## Calculated maximum zone-centre phonon frequency without LO shift and shear modulus for crystals of space group Amm2

Here we look at 10 crystals of space group Amm2. Their maximum zone-centre phonon frequency without LO shift and shear modulus were calculated with SevenNet-0 in SevenNet 0.13.0 and are given in the table.

| crystal | max. phonon at Γ, no LO shift (cm⁻¹) | shear modulus (GPa) |
|---|---|---|
| MgHg3Se2S2 | 278.5 | 12.6 |
| Ti3Al8W | 284.5 | 14.5 |
| AuPd5Sn2 | 159.1 | 16.5 |
| Cd2SeSO8 | 1093.9 | 20.5 |
| Y2Al2SiGe | 276.6 | 28.0 |
| HfVSi4 | 386.2 | 32.1 |
| TiVSi4 | 364.1 | 39.5 |
| Hf3CoNiSi3 | 390.0 | 46.0 |
| TiWSi4 | 354.5 | 48.3 |
| CoIr3Ru2 | 194.7 | 59.5 |

Of the crystals in the table, CoIr3Ru2 has the highest shear modulus, at 59.5 GPa, and MgHg3Se2S2 has the lowest shear modulus, at 12.6 GPa. The maximum zone-centre phonon frequency without LO shift does not follow the shear modulus in any obvious direction for this set. A calculation of this type does not establish that a crystal can be made, and some of the crystals considered here exist only on paper.